# Calculated values of formation energy, static permittivity and electronic permittivity for crystals that contain nitrogen

The formation energy, static permittivity and electronic permittivity of 6 crystals that contain nitrogen were computed at the PBE level with VASP 6.6.1. The table below gives the results.

| crystal | formation energy (eV/atom) | static relative permittivity | electronic relative permittivity |
|---|---|---|---|
| ScGaN2 (C2/m) | −0.906 | 132.03 | 9.77 |
| Sc3Al2GaN6 (C2/m) | −1.294 | 38.51 | 8.31 |
| ZrSi2N4 (I-42d) | −1.115 | 21.51 | 6.82 |
| Li2SnN2 (P-3m1) | −0.267 | 18.22 | 6.40 |
| Si2GeN4 (R3m) | −0.599 | 13.76 | 5.79 |
| BaSrH3NO6 (P-6) | −1.562 | 9.64 | 2.82 |

The formation energy was highest for Li2SnN2, with −0.267 eV/atom, and lowest for BaSrH3NO6, with −1.562 eV/atom. Sorting by the formation energy did not bring the electronic permittivity into any clear order here.